For 12 point defects in crystals that contain gold, the table gives the substitution energy and density of states near the Fermi level that PBE calculations in VASP yield.

| crystal | crystal structure | defect | substitution energy (eV) | DOS within 0.4 eV of the Fermi level (states/eV per atom) |
|---|---|---|---|---|
| LuInAu2 | Heusler | Pb-doped, cell of 32 atoms | 0.584 | 0.4 |
| Cu3AuSn4 | P2/m | Bi-doped, cell of 32 atoms | 0.300 | 0.4 |
| InCu4Au3Sn4 | P4mm | Cd-doped, cell of 24 atoms | 0.413 | 0.3 |
| AuSn | NiAs type | Sb-doped, cell of 32 atoms | 0.215 | 0.4 |
| CuAu3Sn4 | P-3m1 | In-doped, cell of 32 atoms | -0.025 | 0.3 |
| CuAu2 | P-3m1 | Fe-doped, cell of 27 atoms | 0.672 | 0.4 |
| KAu5 | P6/mmm | Sr-doped, cell of 36 atoms | -1.368 | 0.2 |
| Li2AuP | P6_3/mmc | Zn-doped, cell of 32 atoms | 1.856 | 0.1 |
| Mg3Au | P6_3/mmc | Cu-doped, cell of 32 atoms | 1.479 | 0.3 |
| Au2PbP2 | Cmcm | S-doped, cell of 30 atoms | 1.023 | 0.3 |
| Li4GaAu2Pb | R3m | Sn-doped, cell of 32 atoms | -0.490 | 0.3 |
| Nb3Au | Pm-3n | Li-doped, cell of 32 atoms | 1.639 | 1.1 |

We find no clear pattern between the substitution energy and the density of states near the Fermi level in these crystals. The lowest substitution energy belongs to Sr-doped KAu5 (-1.368 eV), the highest substitution energy to Zn-doped Li2AuP (1.856 eV).

The defects are neutral, and their energies refer to atoms exchanged with the pure elements.